Calculated elastic constant C44 and volume per atom of crystals of space group P3m1

Calculated values of elastic constant C44 and volume per atom for 11 crystals of space group P3m1 are collected in the table. All calculations used PET-OMat-S and were run in UPET.

| crystal | C44 (GPa) | volume per atom (Å³) |
|---|---|---|
| B3PN2 | 201.17 | 7.73 |
| TiVCrN3 | 161.21 | 9.02 |
| TaW2CN2 | 159.82 | 10.68 |
| VSi4C5 | 84.35 | 10.73 |
| Al2B2AsN3 | 74.78 | 10.45 |
| CuAuPd2 | 38.31 | 15.23 |
| Fe2Co7Pt | 34.14 | 11.68 |
| CuAu2Sn | 20.71 | 19.07 |
| Cd3HgTe3S | 12.22 | 33.81 |
| Ge3Pb2C3 | 10.07 | 17.60 |
| RbNaNbSe2 | 3.41 | 28.59 |

Crystals with a higher elastic constant C44 tend to have a smaller volume per atom. Compared with Al2B2AsN3, TaW2CN2 has a higher elastic constant C44 (159.82 GPa against 74.78 GPa) but a larger volume per atom (10.68 Å³ against 10.45 Å³), contrary to the trend. The smallest volume per atom, 7.73 Å³, belongs to B3PN2, and the largest, 33.81 Å³, to Cd3HgTe3S. A mean volume per atom of 9.47 Å³ is found for the 4 crystals that contain nitrogen, compared with 19.53 Å³ for all others.